Computed effective electron mass, effective hole mass and minimum direct gap in single layers

The values in this table were calculated, not taken from elsewhere: effective electron mass, effective hole mass and minimum direct gap for 6 single layers, from r2SCAN+rVV10 runs in VASP. All structures had been relaxed with rev-vdW-DF2 first, and the calculations here were done on those.

| crystal | electron mass (mₑ) | hole mass (mₑ) | minimum direct gap (eV) |
|---|---|---|---|
| Sn2BiSb3Te8 | 0.1 | 0.2 | 0.9 |
| ScGeBiTe4 | 0.5 | 0.4 | 1.0 |
| Tl2O | 0.1 | 0.3 | 1.3 |
| WMoSeS3 | 0.4 | 0.5 | 1.9 |
| W2SeS3 | 0.4 | 0.4 | 1.9 |
| BN | 0.9 | 0.7 | 5.4 |

There was a general tendency for a larger effective hole mass to go with a larger minimum direct gap. This did not hold for ScGeBiTe4 compared with Tl2O. With a larger effective hole mass of 0.4 mₑ against 0.3 mₑ, ScGeBiTe4 still had a smaller minimum direct gap, 1.0 eV against 1.3 eV. The minimum direct gap ranged from 0.9 eV for Sn2BiSb3Te8 up to 5.4 eV for BN.